### Band gap, mean nearest-neighbour distance, layer spacing and energy above the bulk across sheets that contain iodine

Take 15 sheets that contain iodine. Their band gap, mean nearest-neighbour distance, layer spacing and energy above the bulk, as listed below, were obtained from rev-vdW-DF2 calculations in VASP 6.6.1.

```
crystal,form,band gap (eV),mean nearest-neighbour distance (Å),layer spacing (Å),energy above the bulk (J/m²)
FeCoPI,2 layers,0.0,2.246,5.352,0.62
NiIBr,4 layers,0.0,2.617,6.284,0.28
NiI2,4 layers,0.0,2.721,6.524,0.25
YbGePI,3 layers,0.0,2.770,7.890,0.49
Ag2IBr,3 layers,0.8,2.784,7.068,0.24
Na2ReI6,2 layers,0.7,2.840,6.480,0.21
LuTlPI,2 layers,1.4,2.862,8.593,0.27
GeIBr,2 layers,1.9,2.899,6.593,0.23
ZrI2,2 layers,0.3,2.933,7.484,0.25
SrPbPI,2 layers,0.0,2.998,8.408,0.61
CdI2,4 layers,2.2,3.011,6.864,0.21
GeI2,3 layers,2.0,3.018,6.937,0.22
PbIBr,4 layers,2.0,3.124,6.672,0.20
Tl2ICl,3 layers,1.4,3.138,6.230,0.30
La2GeI2,2 layers,0.4,3.161,10.787,0.21
```

FeCoPI has the highest energy above the bulk here, 0.62 J/m². PbIBr has the lowest, 0.20 J/m². Put the band gap next to the energy above the bulk. Where the band gap is larger, the energy above the bulk is mostly lower. Not every pair follows this. For LuTlPI, the band gap is 1.4 eV, above the 0.4 eV of La2GeI2. But the energy above the bulk of LuTlPI is 0.27 J/m², which is higher than the 0.21 J/m² of La2GeI2. Take the 4 crystals that contain phosphorus as one group. Their energy above the bulk averages 0.50 J/m². Everything else averages 0.24 J/m².